# Gap between filled and empty levels, substitution energy and distance to the site's neighbours for cadmium-doped crystals that contain sulfur

We calculated the gap between filled and empty levels, substitution energy and distance to the site's neighbours of 8 cadmium-doped crystals that contain sulfur with PBEsol, using VASP, and the results are listed below.

\begin{tabular}{lrrrrr}
\hline
crystal & crystal structure & defect & gap between filled and empty levels (eV) & substitution energy (eV) & mean distance to neighbours (Å) \\
\hline
Mg2SeS & R3m & Cd-doped, cell of 28 atoms & 2.4 & 1.5 & 2.57 \\
AlCuTeS & I2\_12\_12\_1 & Cd-doped, cell of 32 atoms & 0.0 & 0.9 & 2.64 \\
ZnS & R3m & Cd-doped, cell of 30 atoms & 2.0 & 0.5 & 2.49 \\
MgTiBi2S6 & R3 & Cd-doped, cell of 30 atoms & 0.0 & 0.5 & 2.71 \\
Zn6SeS5 & P3m1 & Cd-doped, cell of 36 atoms & 1.5 & 0.4 & 2.52 \\
MgZn3Se2S2 & P3m1 & Cd-doped, cell of 32 atoms & 1.3 & 0.4 & 2.58 \\
Hg2TeS & P3m1 & Cd-doped, cell of 36 atoms & 0.0 & -0.6 & 2.70 \\
Cu2HgSnS4 & I-42m & Cd-doped, cell of 32 atoms & 0.0 & -0.8 & 2.53 \\
\hline
\end{tabular}

If you compare pairs of crystals, the one with the larger distance to the site's neighbours mostly has the smaller gap between filled and empty levels. An example that breaks the pattern: Cd-doped Mg2SeS (distance to the site's neighbours 2.57 Å, gap between filled and empty levels 2.4 eV) and Cd-doped Zn6SeS5 (distance to the site's neighbours 2.52 Å, gap between filled and empty levels 1.5 eV). Although the distance to the site's neighbours of Cd-doped Mg2SeS is larger, its gap between filled and empty levels is larger. Averaged over the 3 crystals that contain selenium, the gap between filled and empty levels is 1.7 eV, compared with 0.4 eV for the rest. We consider neutral defects only, with energies for atoms exchanged with the pure elements.